### Transverse speed of sound, refractive index and lattice thermal conductivity at 300 K across crystals that contain magnesium

We calculate the transverse speed of sound, refractive index and lattice thermal conductivity at 300 K of 12 crystals that contain magnesium with PBEsol in VASP and collect the values in the table below.

| crystal | transverse speed of sound (km/s) | long-wavelength refractive index | lattice thermal conductivity at 300 K (W/(m K)) |
|---|---|---|---|
| Mg2Zn2CdSe5 (I-4m2) | 2.04 | 2.506 | 7 |
| MgZn3O4 (Pm-3m) | 3.67 | 2.200 | 12 |
| Mg3ZnO4 (R-3m) | 4.83 | 1.891 | 11 |
| Mg4Se3S (Pm-3m) | 3.46 | 2.514 | 9 |
| MgGa2O4 (spinel) | 3.88 | 1.918 | 21 |
| Ca2MgS3 (P-3m1) | 3.97 | 2.317 | 11 |
| LiMgN (half-Heusler) | 5.91 | 2.239 | 20 |
| MgTiO3 (R-3) | 4.79 | 2.178 | 11 |
| MgF2 (rutile) | 4.05 | 1.414 | 20 |
| Ca2MgTe3 (P-3m1) | 2.37 | 2.724 | 4 |
| MgZnO2 (R3m) | 3.17 | 1.978 | 42 |
| MgS (rock salt) | 4.52 | 2.341 | 18 |

Ca2MgTe3 has the highest refractive index in the table, 2.724, and MgF2 the lowest, 1.414. The lattice thermal conductivity at 300 K and the refractive index largely move in opposite directions. LiMgN breaks the pattern relative to Mg3ZnO4. Its lattice thermal conductivity at 300 K is higher (20 W/(m K) against 11 W/(m K)), and still its refractive index is higher (2.239 against 1.891). The tendency fails again for MgS against MgTiO3. With 18 W/(m K), MgS has a higher lattice thermal conductivity at 300 K than MgTiO3 with 11 W/(m K), while its refractive index, 2.341, is higher than the 2.178 of MgTiO3.